## Computed bulk modulus and maximum zone-centre phonon frequency without LO shift of crystals of space group R3m

Using MACE with MACE-MPA-0, we calculated the bulk modulus and maximum zone-centre phonon frequency without LO shift of 8 crystals of space group R3m, and the results are collected in the table. Mean atomic mass is not a calculated result but follows from the chemical formula.

| crystal | bulk modulus (GPa) | mean atomic mass (u) | max. phonon at Γ, no LO shift (cm⁻¹) |
|---|---|---|---|
| TiSiC2 | 158.36 | 25 | 615.03 |
| Al4Ag3 | 80.20 | 62 | 257.64 |
| Y2Ni3AsCl | 71.37 | 66 | 238.74 |
| LaLuBiP | 67.35 | 138 | 223.20 |
| ZnIrAs2 | 55.14 | 102 | 231.69 |
| ZnHg4S5 | 50.52 | 103 | 286.84 |
| ZnSiSb2 | 45.45 | 84 | 332.79 |
| GeBiSbTe4 | 38.93 | 131 | 146.65 |

Among all entries, TiSiC2 shows the highest bulk modulus (158.36 GPa) and GeBiSbTe4 the lowest (38.93 GPa). Across the table, bulk modulus mostly falls as mean atomic mass increases, so a higher mean atomic mass tends to mean a lower bulk modulus. LaLuBiP and ZnSiSb2 run against this tendency: LaLuBiP has the higher mean atomic mass of the two (138 u against 84 u), yet its bulk modulus is higher (67.35 GPa against 45.45 GPa). Averaged over the 3 crystals that contain zinc, the bulk modulus is 50.37 GPa. For the rest, it is 83.24 GPa.